## Table of mean nearest-neighbour distance and minimum direct gap for crystals that contain silicon

For 11 crystals that contain silicon, the table gives the mean nearest-neighbour distance and minimum direct gap as calculated with r2SCAN in the unnamed plane-wave code.

```
crystal        structure  mean nearest-neighbour distance (Å)  minimum direct gap (eV)
Si7PbC8             P3m1                                 1.90                     0.97
Si3Ge              P-4m2                                 2.37                     0.85
Mg2Si       antifluorite                                 2.74                     2.48
Ru4Si3Ge              R3                                 2.39                     0.37
SiGe                Pmma                                 2.39                     0.80
GaInSiGeO7            P1                                 1.74                     3.60
SiO2            P4_32_12                                 1.61                     6.34
ZrSiO4            P4/mmm                                 2.06                     0.43
TiSiO4                C2                                 1.69                     4.16
HfSiSe4         I4_1/amd                                 2.35                     1.31
Ge2SiN4               Cc                                 1.78                     3.28
```

On the whole, the mean nearest-neighbour distance is smaller where the minimum direct gap is larger. Not all crystals follow this. Mg2Si has a larger minimum direct gap than ZrSiO4 (2.48 eV against 0.43 eV) but a larger mean nearest-neighbour distance (2.74 Å against 2.06 Å). Of all entries, SiO2 has the largest minimum direct gap (6.34 eV) and Ru4Si3Ge the smallest minimum direct gap (0.37 eV).